Calculated transverse speed of sound, bulk modulus and longitudinal speed of sound of crystals of three elements

For 7 crystals of three elements, the transverse speed of sound, bulk modulus and longitudinal speed of sound were calculated with PBEsol using VASP 6.6.1, and the results are given in the following table.

<table>
<tr><th>crystal</th><th>transverse speed of sound (km/s)</th><th>bulk modulus (GPa)</th><th>longitudinal speed of sound (km/s)</th></tr>
<tr><td>ZrNiSi (Pnma)</td><td>4.0</td><td>175.7</td><td>6.86</td></tr>
<tr><td>MgGeN2 (P3m1)</td><td>4.1</td><td>139.2</td><td>7.36</td></tr>
<tr><td>In4SbAs3 (I-42m)</td><td>2.1</td><td>51.9</td><td>3.88</td></tr>
<tr><td>Sr3SnTe4 (Pm-3m)</td><td>2.0</td><td>37.3</td><td>3.52</td></tr>
<tr><td>Pt2WMo (P4/mmm)</td><td>2.9</td><td>313.5</td><td>5.34</td></tr>
<tr><td>Cs2ClF (P4/mmm)</td><td>1.4</td><td>17.4</td><td>2.72</td></tr>
<tr><td>Ba3PbTe4 (Pm-3m)</td><td>1.7</td><td>34.0</td><td>3.13</td></tr>
</table>

- The table showed a tendency for the bulk modulus to be higher in crystals where the transverse speed of sound was higher.
- One exception was MgGeN2, whose transverse speed of sound of 4.1 km/s was higher than the 2.9 km/s of Pt2WMo, while its bulk modulus, 139.2 GPa, was lower than that of Pt2WMo, 313.5 GPa.
- No crystal in the table exceeded Pt2WMo in bulk modulus (313.5 GPa), and none fell below Cs2ClF (17.4 GPa).